Using VASP with r2SCAN, the ionisation energy, electron affinity and band gap were calculated for 11 sheets that contain tellurium, and the results are collected in the table below. Before these calculations, the crystal structures were relaxed with r2SCAN+D3(BJ), which is another method.

```json
[
  {"crystal": "WMoTeSe3", "form": "2 layers", "ionisation energy (eV)": 4.72, "electron affinity (eV)": 3.656, "band gap (eV)": 1.062},
  {"crystal": "Ga4TeSe3", "form": "2 layers", "ionisation energy (eV)": 5.40, "electron affinity (eV)": 3.697, "band gap (eV)": 1.703},
  {"crystal": "AsPTe3", "form": "single layer", "ionisation energy (eV)": 4.61, "electron affinity (eV)": 4.073, "band gap (eV)": 0.542},
  {"crystal": "Mo2TeSe2S", "form": "2 layers", "ionisation energy (eV)": 5.47, "electron affinity (eV)": 4.130, "band gap (eV)": 1.342},
  {"crystal": "Sb2Te3", "form": "single layer", "ionisation energy (eV)": 5.08, "electron affinity (eV)": 4.149, "band gap (eV)": 0.935},
  {"crystal": "BiSb5Te9", "form": "2 layers", "ionisation energy (eV)": 4.90, "electron affinity (eV)": 4.249, "band gap (eV)": 0.653},
  {"crystal": "Sb4Te5Se", "form": "2 layers", "ionisation energy (eV)": 4.86, "electron affinity (eV)": 4.334, "band gap (eV)": 0.526},
  {"crystal": "BiSbTe2Se", "form": "3 layers", "ionisation energy (eV)": 5.02, "electron affinity (eV)": 4.467, "band gap (eV)": 0.552},
  {"crystal": "Bi2Te2S", "form": "2 layers", "ionisation energy (eV)": 5.42, "electron affinity (eV)": 4.513, "band gap (eV)": 0.902},
  {"crystal": "Bi2Te2Se", "form": "3 layers", "ionisation energy (eV)": 5.28, "electron affinity (eV)": 4.578, "band gap (eV)": 0.705},
  {"crystal": "Bi2TeSe2", "form": "turned 180°, Se over Te", "ionisation energy (eV)": 5.84, "electron affinity (eV)": 4.694, "band gap (eV)": 1.150}
]
```

- The band gap ranges from 0.526 eV for Sb4Te5Se up to 1.703 eV for Ga4TeSe3.
- When the crystals are compared, those with a higher ionisation energy usually also show a larger band gap, though there may be exceptions.
- BiSbTe2Se departs from this tendency: its ionisation energy is higher than that of WMoTeSe3 (5.02 eV against 4.72 eV), yet its band gap is smaller (0.552 eV against 1.062 eV).
- Ga4TeSe3 and Bi2Te2S have nearly the same ionisation energy (5.40 eV and 5.42 eV), but their band gap is clearly different, 1.703 eV for Ga4TeSe3 and 0.902 eV for Bi2Te2S.